A table of refractive index, birefringence and minimum direct gap for crystals that contain gallium

For this exercise we take 6 crystals that contain gallium and tabulate their refractive index, birefringence and minimum direct gap, values that were calculated with HLE16 using VASP. Before these calculations, the structures were relaxed with r2SCAN, a different method. The mean atomic mass is fixed by the formula, so it is not among the calculated results.

| crystal | long-wavelength refractive index | mean atomic mass (u) | birefringence, extraordinary less ordinary index | minimum direct gap (eV) |
|---|---|---|---|---|
| ScAl2Ga3N6 (P-4m2) | 2.23 | 32.7 | 0.0121 | 3.220 |
| Mg2GaAuS4 (I-42m) | 2.09 | 55.4 | -0.1065 | 2.750 |
| Mg2GaAgS4 (I-42m) | 1.97 | 44.3 | -0.0329 | 3.554 |
| GaP (zinc blende) | 2.88 | 50.3 | 0.0000 | 2.325 |
| Ga2O3 (R-3c) | 1.91 | 37.5 | -0.0207 | 3.813 |
| GaIn3O6 (R3) | 1.98 | 51.0 | -0.0408 | 2.500 |

Of all the crystals in the table, ScAl2Ga3N6 has the highest birefringence, 0.0121, and Mg2GaAuS4 the lowest, -0.1065. As a rule, though not without exceptions, a higher mean atomic mass goes together with a lower birefringence in this table. GaP and Mg2GaAgS4 go against this tendency. GaP has the higher mean atomic mass (50.3 u against 44.3 u), yet its birefringence is higher: 0.0000 against -0.0329.